Table of maximum gap near the Fermi level and maximum atomic spin moment for sulfur-doped crystals

I calculated the maximum gap near the Fermi level and maximum atomic spin moment of 8 sulfur-doped crystals with HSE06, using VASP 6.6.1, and the values are collected in the table below. The structures themselves come from an earlier relaxation with r2SCAN.

| crystal | crystal structure | defect | max. gap near the Fermi level (eV) | max. spin moment of an atom (μB) |
|---|---|---|---|---|
| ZnI2 | – | S-doped, sheet, cell of 36 atoms | 2.40 | 0.48 |
| Mg3MoN4 | Pmn2_1 | S-doped, cell of 32 atoms | 2.26 | 0.70 |
| MnH4Cl2O2 | C2/m | S-doped, cell of 36 atoms | 2.05 | 4.59 |
| CaNi4O8 | R-3m | S-doped, cell of 26 atoms | 1.39 | 1.70 |
| LiHF2 | R-3m | S-doped, cell of 32 atoms | 5.47 | 0.56 |
| Ni2SiO4 | spinel | S-doped, cell of 28 atoms | 3.10 | 1.73 |
| AlIn5Sb2P4 | P3m1 | S-doped, cell of 36 atoms | 0.21 | 0.19 |
| Cu2GeO4 | I4_1/amd | S-doped, cell of 28 atoms | 2.41 | 0.74 |

As far as I can tell, knowing the maximum atomic spin moment of a crystal in this set tells you little about its maximum gap near the Fermi level. The 4 crystals that contain oxygen have a mean maximum atomic spin moment of 2.19 μB. For the others it is 0.48 μB.